### Crystals that contain caesium: calculated band gaps

Using PySCF at the PBEsol level, we calculated the band gaps of 17 crystals that contain caesium. The results are tabulated below. All structures were first relaxed with r2SCAN and then used unchanged in the calculations. The mean atomic mass in the table is not a calculated result but follows directly from the chemical formula.

| crystal | structure | band gap (eV) | mean atomic mass (u) |
|---|---|---|---|
| CsRbZrCl6 | F-43m | 3.56 | 58.0 |
| Cs3P2BrCl8 | C2/m | 2.06 | 58.9 |
| CsKS2 | P-62m | 1.47 | 59.0 |
| CsHgAs3O6 | R3 | 1.47 | 59.5 |
| Cs3P2Br4Cl5 | P1 | 1.92 | 68.4 |
| Cs5KS6 | Amm2 | 1.48 | 74.7 |
| Cs2GaTlCl6 | P4/mmm | 0.00 | 75.3 |
| Cs2Ag4BrCl5 | Amm2 | 2.15 | 79.5 |
| Cs2InTlCl6 | P4/mmm | 0.00 | 79.8 |
| CsS | P-62m | 1.49 | 82.5 |
| CsAg2BrCl2 | Cmcm | 2.08 | 83.2 |
| Cs2Sn2Br3Cl3 | Pmm2 | 0.79 | 84.9 |
| CsAg2Br3 | Cmcm | 2.09 | 98.1 |
| CsRbPt3S4 | Cmcm | 1.42 | 103.5 |
| CsBr | rock salt | 4.29 | 106.4 |
| Cs2SnPbBr6 | I4/mmm | 1.06 | 107.1 |
| CsAu3S2 | P-3m1 | 2.01 | 131.3 |

Although the mean atomic mass of Cs2Ag4BrCl5 (79.5 u) is close to that of Cs2InTlCl6 (79.8 u), their band gap differs markedly: 2.15 eV against 0.00 eV. In this table, the mean atomic mass and the band gap show no clear relationship.